# Films with (100) faces that contain oxygen and their computed band gap, mean nearest-neighbour distance, surface energy and work function

Below are band gap, mean nearest-neighbour distance, surface energy and work function of 9 films with (100) faces that contain oxygen. They come from PBEsol calculations run in VASP 6.6.1.

| crystal | crystal structure | film | band gap (eV) | mean nearest-neighbour distance (Å) | surface energy (J/m²) | work function (eV) |
|---|---|---|---|---|---|---|
| MgZnCdO3(100) | P2_1/m | 5.5 Å | 0.0 | 2.01 | 1.745 | 4.09 |
| IrWO4(100) | Cmmm | 13.1 Å | 0.0 | 1.94 | 1.804 | 5.67 |
| TiWO4(100) | I-4m2 | 3.9 Å | 0.0 | 1.86 | 0.923 | 4.07 |
| NbFeO4(100) | Cmmm | 6.5 Å | 0.0 | 1.87 | 0.959 | 5.93 |
| MoO2(100) | rutile | 9.2 Å | 0.0 | 1.92 | 1.370 | 4.54 |
| Ta2FeO6(100) | P4_2/mnm | 7.2 Å | 0.0 | 1.91 | 1.127 | 5.21 |
| InCu3O2(100) | P2 | 9.1 Å | 0.0 | 1.90 | 0.469 | 3.94 |
| Sr4As2O(100) | I4/mmm | 12.0 Å | 0.0 | 2.71 | 0.805 | 2.84 |
| Bi2SeO2(100) | I4/mmm | 5.8 Å | 0.0 | 2.39 | 0.855 | 4.26 |

Crystals with a higher surface energy mostly have a larger work function as well. One exception involves MgZnCdO3(100) and NbFeO4(100). Of the two, MgZnCdO3(100) has the higher surface energy, 1.745 J/m² to 0.959 J/m². Its work function, at 4.09 eV, is smaller than the 5.93 eV of NbFeO4(100). Of all entries, IrWO4(100) has the highest surface energy (1.804 J/m²). InCu3O2(100) has the lowest (0.469 J/m²).